### Table of change in volume per atom, distance to the site's neighbours and maximum gap near the Fermi level for point defects in crystals that contain calcium

Unnamed-code calculations at the HSE06 level provide the change in volume per atom, distance to the site's neighbours and maximum gap near the Fermi level listed here for 17 point defects in crystals that contain calcium.

\begin{tabular}{lrrrrr}
\hline
crystal & crystal structure & defect & change in volume (\%) & mean distance to neighbours (Å) & max. gap near the Fermi level (eV) \\
\hline
CaF2 & fluorite & 25\% Ba & 11.4 & 2.58 & 8.5 \\
Ca2SnO4 & Pbam & P-doped, cell of 28 atoms & 5.6 & 2.60 & 1.4 \\
CaGe2O5 & P-1 & 5\% Se & 4.7 & 2.35 & 3.7 \\
CaTiO3 & Pnma & S-doped, cell of 40 atoms & 4.6 & 2.28 & 3.5 \\
BaSrCa2Sb2O & I4mm & As-doped, cell of 35 atoms & 4.2 & 2.76 & 1.0 \\
CaTiGeO5 & C2/c & Pb-doped, cell of 32 atoms & 3.6 & 2.01 & 3.6 \\
CaSnO3 & R-3 & P-doped, cell of 40 atoms & 3.3 & 2.57 & 1.9 \\
Ca3SiO & Imma & 8.33\% S & 2.9 & 2.58 & 0.7 \\
CaTa4O11 & P6\_322 & P-doped, cell of 32 atoms & 1.9 & 2.53 & 2.0 \\
CaAl2O4 & P2\_1/m & Sr-doped, cell of 28 atoms & 1.9 & 2.49 & 6.8 \\
CaCuAs & P6\_3/mmc & Ge-doped, cell of 24 atoms & 0.7 & 2.40 & 0.3 \\
CaO2 & C2/c & 5.56\% Y & 0.4 & 2.33 & 3.5 \\
CaPdBN & P4/nmm & C-doped, cell of 32 atoms & 0.4 & 1.42 & 0.3 \\
Ca2PtO4 & Pbam & N-doped, cell of 28 atoms & 0.3 & 1.99 & 2.2 \\
Ca2VO3 & C2/m & Cr-doped, cell of 48 atoms & 0.3 & 2.23 & 2.9 \\
Ca2Nb2O7 & Fd-3m & Na-doped, cell of 44 atoms & 0.1 & 2.35 & 2.2 \\
CaWO4 & I4\_1/a & 25\% Mg & -4.2 & 2.36 & 5.5 \\
\hline
\end{tabular}

No clear relation between distance to the site's neighbours and maximum gap near the Fermi level can be seen in this table. With almost equal distance to the site's neighbours (2.35 Å for Na-doped Ca2Nb2O7, 2.36 Å for CaWO4 with 25% Mg), the two still differ clearly in maximum gap near the Fermi level: 2.2 eV and 5.5 eV.